Below are 7 crystals of space group P4/mmm. The maximum atomic spin moments shown for them are LDA results from SIESTA. All structures had already been relaxed with PBE. The values here were calculated on those structures. One column is different. The mean atomic mass comes from the formula, not from the calculations.

```json
[
  {"crystal": "Mn2AlAu", "max. spin moment of an atom (μB)": 3.2, "mean atomic mass (u)": 83},
  {"crystal": "Fe3Co2Pt", "max. spin moment of an atom (μB)": 2.8, "mean atomic mass (u)": 80},
  {"crystal": "Fe3Co2Pd", "max. spin moment of an atom (μB)": 2.8, "mean atomic mass (u)": 65},
  {"crystal": "CrGa2Fe", "max. spin moment of an atom (μB)": 2.9, "mean atomic mass (u)": 62},
  {"crystal": "Fe3Co2Ni", "max. spin moment of an atom (μB)": 2.7, "mean atomic mass (u)": 57},
  {"crystal": "Fe5Co2Ni3", "max. spin moment of an atom (μB)": 2.7, "mean atomic mass (u)": 57},
  {"crystal": "Rb4FeSbCl12", "max. spin moment of an atom (μB)": 3.9, "mean atomic mass (u)": 52}
]
```

Sorting by maximum atomic spin moment does not sort the mean atomic mass. The two look unrelated in this set of crystals. Group the crystals. The 4 that contain cobalt have a mean maximum atomic spin moment of 2.8 μB. The remaining ones have a mean of 3.3 μB.